For 13 point defects in crystals that contain oxygen, the following table gives the distance to the site's neighbours and gap between filled and empty levels as calculated with PBE in CP2K.

```
crystal    crystal structure                            defect  mean distance to neighbours (Å)  gap between filled and empty levels (eV)
HfTiO4                  Pmma                            25% Pd                           2.0334                                     1.023
ScZnInO4                 R3m        Al-doped, cell of 28 atoms                           2.0408                                     1.751
SrTiO3      cubic perovskite         Y-doped, cell of 40 atoms                           2.7062                                     0.000
Sr2ZrTiO6               I4/m        Cl-doped, cell of 40 atoms                           2.4385                                     0.000
HfGeSn2O8               Cmm2        Sb-doped, cell of 24 atoms                           2.1503                                     0.000
KLaTi2O6                Amm2        Hf-doped, cell of 30 atoms                           2.0630                                     2.315
ZnCdSnO4              Pmc2_1                           6.25% N                           2.1586                                     0.000
GeO2                  P3_221                           16.7% N                           1.8599                                     1.110
ZrSO                  P4/nmm        Se-doped, cell of 24 atoms                           2.9520                                     0.803
YTaO4                   P2_1        Hf-doped, cell of 24 atoms                           2.1702                                     0.000
AlGaO3                  P2_1                           16.7% N                           1.9169                                     1.006
H3ClO                      –  S-doped, sheet, cell of 20 atoms                           1.4244                                     5.884
VBi2AsO8                 I-4        Si-doped, cell of 24 atoms                           2.3735                                     0.000
```

A larger distance to the site's neighbours mostly goes with a smaller gap between filled and empty levels in this table, although the trend is not strict. Not every crystal fits, though. Se-doped ZrSO has a larger distance to the site's neighbours than Sb-doped HfGeSn2O8 (2.9520 Å against 2.1503 Å), yet a larger gap between filled and empty levels (0.803 eV against 0.000 eV). Comparing Hf-doped KLaTi2O6 with AlGaO3 with 16.7% N gives a further exception. Although Hf-doped KLaTi2O6 has the larger distance to the site's neighbours of the two (2.0630 Å versus 1.9169 Å), its gap between filled and empty levels is larger: 2.315 eV for Hf-doped KLaTi2O6 and 1.006 eV for AlGaO3 with 16.7% N.